# Calculated surface energy and band gap of films with (110) faces that contain sulfur

The table below gives the surface energy and band gap of 11 films with (110) faces that contain sulfur, all calculated with PBEsol in VASP.

| crystal | crystal structure | film | surface energy (J/m²) | band gap (eV) |
|---|---|---|---|---|
| RuS2(110) | Pa-3 | 7.9 Å | 2.110 | 0.15 |
| ThS(110) | rock salt | 8.0 Å | 1.488 | 0.00 |
| CdS(110) | rock salt | 5.7 Å | 0.823 | 0.00 |
| ZnS(110) | zinc blende | 13.3 Å | 0.526 | 2.32 |
| CdZnS2(110) | I-42d | 6.0 Å | 0.501 | 2.05 |
| KInS2(110) | I-42d | 7.6 Å | 0.393 | 2.14 |
| PtS2(110) | Pa-3 | 10.3 Å | 0.386 | 0.00 |
| Ba2S3(110) | I4_1md | 4.2 Å | 0.386 | 1.72 |
| PbS(110) | rock salt | 8.3 Å | 0.357 | 1.25 |
| Pb2SeS(110) | P4mm | 9.2 Å | 0.297 | 0.72 |
| Hg2SeS(110) | Pmc2_1 | 3.7 Å | 0.156 | 0.90 |

No consistent connection between the surface energy and the band gap can be seen among these crystals.